# Shear modulus, maximum zone-centre phonon frequency without LO shift and elastic constant C11 for crystals of four elements

Below are the shear modulus, maximum zone-centre phonon frequency without LO shift and elastic constant C11 of 10 crystals of four elements, as calculated using PET-OMat-S in UPET 0.3.1.

```
crystal	shear modulus (GPa)	max. phonon at Γ, no LO shift (cm⁻¹)	C11 (GPa)
Ta2Nb2WB5 (R-3m)	157.6	696.5	449.11
HfTaAl3C4 (P-6m2)	141.2	824.8	397.47
Ba2TaAlO6 (Fm-3m)	89.6	747.3	236.28
Al4Co2AgRu (I4/mmm)	80.7	351.2	264.48
Hf6SiSnB (P-6)	68.8	511.0	206.34
SrRu2SnO6 (Fm-3m)	53.7	654.0	230.23
Mn2NiPdSb2 (R3m)	41.1	220.8	160.79
Mn2CoRuGe2 (P-6m2)	33.6	285.1	251.99
LaCeSb2Te2 (P4mm)	31.9	131.7	95.76
Li2BiSbS6 (R-3)	8.8	299.1	36.87
```

On the whole, crystals with a higher shear modulus also have a higher maximum zone-centre phonon frequency without LO shift. Compare Al4Co2AgRu with SrRu2SnO6: shear modulus 80.7 GPa against 53.7 GPa, maximum zone-centre phonon frequency without LO shift 351.2 cm⁻¹ against 654.0 cm⁻¹. Here the higher shear modulus comes with a lower maximum zone-centre phonon frequency without LO shift, contrary to the tendency.